For 10 indium-doped crystals that contain arsenic I calculated the gap between filled and empty levels, substitution energy and change in volume per atom with PBEsol, running the calculations in VASP 6.6.1. The results are in the table that follows.

```
crystal     crystal structure                      defect  gap between filled and empty levels (eV)  substitution energy (eV)  change in volume (%)
Li2Mg2BiAs              P-4m2  In-doped, cell of 24 atoms                                     0.000                       1.3                  1.94
ZnBeSi2As4                I-4  In-doped, cell of 32 atoms                                     0.000                       1.2                  1.40
Mg2HfSiAs4                I-4  In-doped, cell of 32 atoms                                     0.000                       0.8                  1.74
Al2AsP                   P3m1  In-doped, cell of 36 atoms                                     1.540                       0.7                  1.12
Al5As4P                   R3m  In-doped, cell of 30 atoms                                     1.205                       0.6                  1.35
AlGaAsP                  P3m1  In-doped, cell of 32 atoms                                     0.991                       0.6                  1.45
Ga2AsP                   P3m1  In-doped, cell of 36 atoms                                     0.536                       0.5                  1.28
AlGa2As3                 Imm2  In-doped, cell of 30 atoms                                     0.818                       0.3                  1.47
AlGa2Sb2As               P2_1  In-doped, cell of 24 atoms                                     0.000                       0.3                  1.68
GaAl3As4                P-43m  In-doped, cell of 32 atoms                                     1.143                       0.3                  1.30
```

The 6 crystals that contain aluminium have a mean gap between filled and empty levels of 0.950 eV, the others one of 0.134 eV. As a tendency, the change in volume per atom falls as the gap between filled and empty levels rises in this table. In-doped Al5As4P and In-doped Ga2AsP go against this: with 1.205 eV against 0.536 eV, In-doped Al5As4P has the larger gap between filled and empty levels, while its change in volume per atom (1.35 %) is larger than that of In-doped Ga2AsP (1.28 %).

Each defect is neutral, and its energy is taken relative to the pure elements with which atoms are exchanged.